We calculated band gaps for 9 crystals that contain indium with evGW0@PBEsol, using VASP, and put the results in the table below. Before any of this, the crystal structures were relaxed using r2SCAN. The mean atomic mass follows directly from the chemical formula, so no calculation was needed for it.

| crystal | structure | band gap (eV) | mean atomic mass (u) |
|---|---|---|---|
| Al3InN4 | P3m1 | 2.796 | 31.47 |
| Sc2AlInN4 | Cm | 2.634 | 35.97 |
| Be2InCuS4 | I-42m | 2.767 | 40.58 |
| Sc2GaInN4 | Cm | 2.473 | 41.31 |
| YSc2InN4 | Cm | 2.054 | 43.71 |
| AlGaIn2N4 | R3m | 1.300 | 47.80 |
| AlGaIn2P4 | R3m | 1.811 | 56.28 |
| Ga2InAs2P | Imm2 | 1.292 | 72.51 |
| InSe | Pnnm | 1.660 | 96.90 |

Al3InN4 has the largest band gap here, 2.796 eV. At the other end is Ga2InAs2P, with 1.292 eV. Crystals with a larger band gap mostly have a lower mean atomic mass. Be2InCuS4 and Sc2AlInN4 don't follow the trend. The band gap of Be2InCuS4 is 2.767 eV, that of Sc2AlInN4 2.634 eV, yet Be2InCuS4 has the higher mean atomic mass: 40.58 u against 35.97 u.